Values of lattice parameter b and formation energy across crystals of space group Pmc2_1 that contain germanium

For 10 crystals of space group Pmc2_1 that contain germanium, the lattice parameter b and formation energy were calculated with PBE using GPAW 26.7.0 and are given below.

| crystal | b (Å) | formation energy (eV/atom) |
|---|---|---|
| TiPtSiGe | 6.56 | −0.4871 |
| PtIrGe2 | 6.27 | −0.4303 |
| Pd2SiGe | 6.26 | −0.4765 |
| PdPtGe2 | 6.25 | −0.4674 |
| PdPtSiGe | 6.18 | −0.5192 |
| NiPdGe2 | 6.10 | −0.3736 |
| Co2SiGe | 6.09 | −0.3301 |
| CoNiGe2 | 5.94 | −0.2761 |
| Ni2SiGe | 5.73 | −0.3859 |
| SiGe | 5.60 | 0.0237 |

Among these crystals, the formation energy of SiGe is highest, at 0.0237 eV/atom. That of PdPtSiGe is lowest, at −0.5192 eV/atom. A higher formation energy mostly goes with a smaller lattice parameter b. PtIrGe2 departs from this trend: its formation energy of −0.4303 eV/atom exceeds the −0.5192 eV/atom of PdPtSiGe, yet its lattice parameter b of 6.27 Å is larger than the 6.18 Å of PdPtSiGe. Likewise, Co2SiGe combines a higher formation energy than Ni2SiGe (−0.3301 eV/atom vs. −0.3859 eV/atom) with a larger lattice parameter b (6.09 Å vs. 5.73 Å). Averaged over the 4 crystals that contain platinum, the formation energy is −0.4760 eV/atom. The remaining crystals average −0.3031 eV/atom.